### The elastic constant C11, lattice parameter c, shear modulus and elastic constant C12 of selected crystals with the wurtzite structure, as calculated

What follows is a table of elastic constant C11, lattice parameter c, shear modulus and elastic constant C12 for 9 crystals with the wurtzite structure, computed with MACE 0.3.16 at the MACE-MPA-0 level.

\begin{tabular}{lrrrr}
\hline
crystal & C11 (GPa) & c (Å) & shear modulus (GPa) & C12 (GPa) \\
\hline
ZnSe & 96 & 6.65 & 25.91 & 46.45 \\
SiGe & 139 & 6.51 & 46.44 & 52.43 \\
MgTe & 50 & 7.51 & 12.13 & 27.96 \\
SiSn & 101 & 6.96 & 26.74 & 52.46 \\
ZnO & 190 & 5.32 & 40.12 & 111.56 \\
CdO & 127 & 5.80 & 18.30 & 90.01 \\
GaAs & 111 & 6.66 & 31.76 & 50.29 \\
BeO & 379 & 4.43 & 123.42 & 119.12 \\
GaSb & 86 & 7.13 & 26.51 & 35.66 \\
\hline
\end{tabular}

As a rule, though not without exceptions, the crystals whose elastic constant C11 is higher are those whose lattice parameter c is smaller. An example that runs the other way is SiGe, whose elastic constant C11 of 139 GPa is higher than the 127 GPa of CdO, while its lattice parameter c, 6.51 Å, is larger than the 5.80 Å found for CdO. Of all entries, MgTe has the largest lattice parameter c, at 7.51 Å, while BeO has the smallest lattice parameter c, at 4.43 Å.